### Product of resistivity and mean free path, phonon-limited resistivity at 300 K and c-axis Drude plasma energy across a set of crystals that contain tin

For 12 crystals that contain tin, we calculated the product of resistivity and mean free path, phonon-limited resistivity at 300 K and c-axis Drude plasma energy with PBEsol, running the unnamed code. Here is what came out.

| crystal | structure | resistivity × mean free path (×10⁻¹⁶ Ω m²) | resistivity from phonons at 300 K (μΩ cm) | c-axis Drude plasma energy (eV) |
|---|---|---|---|---|
| YTiSn | P4/nmm | 20.2 | 61.1 | 1.7 |
| ScHfSn | P4/nmm | 19.2 | 42.0 | 1.7 |
| SnSb | I4mm | 13.2 | 11.6 | 3.1 |
| SnP | I4mm | 12.1 | 7.7 | 3.7 |
| CoSn2 | I4/mcm | 13.9 | 13.4 | 3.7 |
| In2Ni2SnSb | P-4m2 | 15.0 | 14.4 | 4.1 |
| Ni3Sn | I4/mmm | 9.3 | 7.2 | 6.3 |
| Cu2SnSb | P-6m2 | 9.8 | 8.9 | 6.5 |
| NiAuSn4 | P4/mmm | 10.6 | 13.6 | 6.6 |
| Ag2Sn | R-3m | 9.8 | 8.6 | 7.1 |
| Cu2Sn | P4/nmm | 8.3 | 6.0 | 7.5 |
| Au2Sn | I4/mcm | 12.1 | 19.0 | 8.1 |

Of the crystals in the table, YTiSn has the highest phonon-limited resistivity at 300 K, at 61.1 μΩ cm, and Cu2Sn the lowest, at 6.0 μΩ cm. As a rough rule here, the higher the phonon-limited resistivity at 300 K, the larger the product of resistivity and mean free path. Compare Au2Sn with CoSn2. The phonon-limited resistivity at 300 K is higher for Au2Sn (19.0 μΩ cm against 13.4 μΩ cm), but the product of resistivity and mean free path of Au2Sn is smaller (12.1 ×10⁻¹⁶ Ω m² against 13.9 ×10⁻¹⁶ Ω m²).